**Substitution energy and maximum gap near the Fermi level of point defects in crystals that contain phosphorus**

The table lists the substitution energy and maximum gap near the Fermi level of 6 point defects in crystals that contain phosphorus, calculated with PBE in Quantum ESPRESSO 7.5.

\begin{tabular}{lrrrr}
\hline
crystal & crystal structure & defect & substitution energy (eV) & max. gap near the Fermi level (eV) \\
\hline
Ga3In3As2P4 & P3m1 & S-doped, cell of 36 atoms & -0.3 & 0.22 \\
AlInP2 & R3m & Si-doped, cell of 28 atoms & 0.8 & 1.41 \\
Al4In3As2P5 & Cm & Sb-doped, cell of 28 atoms & 0.8 & 0.80 \\
GaP & R3m & Zn-doped, +1.6\% biaxial strain in the (111) plane, cell of 32 atoms & 0.8 & 1.16 \\
Li2Zn2AsP & R3m & Si-doped, +1.2\% biaxial strain in the (0001) plane, cell of 24 atoms & 1.6 & 0.58 \\
Al2In3P5 & R3m & Ge-doped, cell of 30 atoms & 1.7 & 0.66 \\
\hline
\end{tabular}

Knowing the substitution energy of a crystal in this table says little about its maximum gap near the Fermi level. Of all entries, Ge-doped Al2In3P5 has the highest substitution energy, at 1.7 eV, and S-doped Ga3In3As2P4 the lowest, at -0.3 eV.

Only neutral defects are considered, and atoms are taken from or given to the pure elements.